The following table gathers 8 crystals of space group P4/mmm, together with their elastic constant C33, longitudinal speed of sound, Young's modulus and density as calculated at the PET-OMat-S level in UPET 0.3.1.

| crystal | C33 (GPa) | longitudinal speed of sound (km/s) | Young's modulus (GPa) | density (g/cm³) |
|---|---|---|---|---|
| K2OsMoO6 | 375 | 7.120 | 264.28 | 6.226 |
| Mn2Al3Co | 175 | 7.070 | 228.36 | 5.450 |
| NbAl3Ni2 | 200 | 6.675 | 208.41 | 5.930 |
| Al5FeCu4 | 131 | 5.687 | 116.83 | 5.734 |
| K3TaBi2O9 | 241 | 5.680 | 190.37 | 6.455 |
| TiTaAl2Co4 | 255 | 5.607 | 181.19 | 8.498 |
| TiNb2Mo3 | 277 | 5.071 | 71.97 | 8.707 |
| Li5InP | 27 | 4.303 | 36.20 | 2.406 |

If you plot the density against the elastic constant C33, most points follow a rising trend, so a higher elastic constant C33 usually means a higher density. You can see an exception in K2OsMoO6 and TiTaAl2Co4: K2OsMoO6 has the higher elastic constant C33 of the two, 375 GPa compared with 255 GPa, and still its density (6.226 g/cm³) is lower than that of TiTaAl2Co4 (8.498 g/cm³). As for the elastic constant C33, the two ends of the range are marked by K2OsMoO6 with 375 GPa and by Li5InP with 27 GPa.